The table lists the minimum direct gaps of 10 crystals that contain nitrogen, calculated with PBE+D3(BJ) in SIESTA. The structures used here come from an earlier relaxation with PBE. Unlike the other columns, the mean atomic mass comes from the formula alone and was not calculated.

```
crystal          mean atomic mass (u)  minimum direct gap (eV)
Zn2GeSnN4 (Pc)                     47                    0.958
SrMg2N2 (P-3m1)                    33                    1.651
SiGe5N8 (R-3m)                     36                    2.069
Si2Ge3SnN8 (Pm)                    36                    2.070
Ge2N2O (Cmc2_1)                    38                    2.673
Si3Ge3N8 (C2)                      30                    2.894
Si2GeN4 (Cc)                       26                    3.382
Si2GeN4 (Pm)                       26                    3.518
AlN (wurtzite)                     20                    4.152
LiPN2 (I-42d)                      16                    4.643
```

Of the crystals in the table, LiPN2 has the largest minimum direct gap (4.643 eV) and Zn2GeSnN4 has the smallest minimum direct gap (0.958 eV). There is a general trend in the table. When the minimum direct gap is larger, the mean atomic mass is in most cases lower. The trend does not hold for Ge2N2O and SrMg2N2. Although Ge2N2O has the larger minimum direct gap, 2.673 eV compared with 1.651 eV, its mean atomic mass of 38 u is higher than that of SrMg2N2, 33 u.